Crystals that contain selenium: computed elastic constant C12, mean nearest-neighbour distance and elastic constant C11

We look at 10 crystals that contain selenium in this table. The elastic constant C12, mean nearest-neighbour distance and elastic constant C11 were calculated with r2SCAN+rVV10, using VASP.

| crystal | structure | C12 (GPa) | mean nearest-neighbour distance (Å) | C11 (GPa) |
|---|---|---|---|---|
| MoSeS | P-3m1 | 54.35 | 2.4485 | 203.4 |
| WSe2 | P6_3/mmc | 42.81 | 2.5294 | 201.8 |
| ZrSe2 | fluorite | 49.27 | 2.8428 | 181.1 |
| PtSnSe2S2 | P3m1 | 44.59 | 2.5346 | 153.2 |
| HfSeS | R3m | 52.83 | 2.5995 | 149.9 |
| PbSe | rock salt | 12.85 | 3.0741 | 142.9 |
| Hf2Se3S | P-3m1 | 26.44 | 2.6133 | 133.5 |
| ZrSe2 | CdI2 type | 24.46 | 2.6935 | 117.8 |
| Ge3Te2Se | P3m1 | 23.76 | 2.7582 | 102.7 |
| Sc2Te2Se | R-3m | 20.96 | 2.8317 | 88.3 |

PbSe has the largest mean nearest-neighbour distance in the table, at 3.0741 Å. MoSeS has the smallest mean nearest-neighbour distance, at 2.4485 Å. In most cases a higher elastic constant C12 goes with a smaller mean nearest-neighbour distance. Take ZrSe2 (fluorite) and Hf2Se3S. The elastic constant C12 of ZrSe2 (fluorite) is higher, 49.27 GPa against 26.44 GPa. But its mean nearest-neighbour distance is larger, 2.8428 Å against 2.6133 Å.